### Computed electron affinity, minimum direct gap and ionisation energy of films with (10-10) faces

We calculated the electron affinity, minimum direct gap and ionisation energy of 17 films with (10-10) faces with PBE, using Quantum ESPRESSO 7.5, and collected the results in the table below.

| crystal | crystal structure | film | electron affinity (eV) | minimum direct gap (eV) | ionisation energy (eV) |
|---|---|---|---|---|---|
| LuF3(10-10) | P-3m1 | 13.4 Å | 1.96 | 7.211 | 8.969 |
| Rb2SnF6(10-10) | P-3m1 | 10.7 Å | 2.09 | 5.374 | 7.428 |
| Cd2SeS(10-10) | – | 8 Å, S at the surface | 4.48 | 1.470 | 5.951 |
| CdS(10-10) | wurtzite | 7.3 Å | 4.34 | 1.598 | 5.936 |
| Li4ICl3(10-10) | – | 14 Å, I at the surface | 2.20 | 3.481 | 5.685 |
| Zn4S3O(10-10) | – | 13 Å, O at the surface | 3.99 | 1.610 | 5.600 |
| Zn4SeS3(10-10) | – | 13 Å, Se at the surface | 3.83 | 1.730 | 5.559 |
| Cd3Te2Se(10-10) | – | 12 Å, Se at the surface | 4.44 | 1.071 | 5.515 |
| CuCl(10-10) | wurtzite | 9.9 Å | 4.18 | 1.252 | 5.435 |
| Ga3AlN4(10-10) | – | 11 Å, Al at the surface | 3.81 | 1.722 | 5.430 |
| MgO(10-10) | P6_3/mmc | 9.1 Å | 2.25 | 3.050 | 5.298 |
| MgZn3O4(10-10) | – | 11 Å, Mg at the surface | 3.85 | 1.257 | 5.111 |
| Zn3TeSe2(10-10) | – | 10 Å, Te at the surface | 3.84 | 1.087 | 4.926 |
| SiGe(10-10) | wurtzite | 6.8 Å, H-capped | 3.51 | 1.096 | 4.587 |
| In2SbAs(10-10) | – | 8 Å, Sb at the surface | 3.98 | 0.273 | 4.249 |
| ScAl4N5(10-10) | – | 14 Å, Sc at the surface | 1.94 | 1.710 | 3.586 |
| C(10-10) | P6_3/mmc | 17.4 Å, H-capped | 0.97 | 1.891 | 2.863 |

The minimum direct gap is largest for LuF3(10-10) (7.211 eV) and smallest for In2SbAs(10-10) (0.273 eV). As a rule of thumb for this table, the larger the electron affinity, the smaller the minimum direct gap, although the trend is not strict. The trend does not hold for Cd2SeS(10-10) and In2SbAs(10-10). The electron affinity is 4.48 eV for Cd2SeS(10-10) and 3.98 eV for In2SbAs(10-10), while the minimum direct gap is 1.470 eV for Cd2SeS(10-10), which is larger than the 0.273 eV of In2SbAs(10-10). A further exception shows up for CdS(10-10) and Zn3TeSe2(10-10). With 4.34 eV against 3.84 eV, CdS(10-10) has the larger electron affinity of the two, while its minimum direct gap (1.598 eV) is larger than that of Zn3TeSe2(10-10) (1.087 eV). The electron affinity barely differs between LuF3(10-10) (1.96 eV) and ScAl4N5(10-10) (1.94 eV), yet the minimum direct gap is 7.211 eV for the first and 1.710 eV for the second.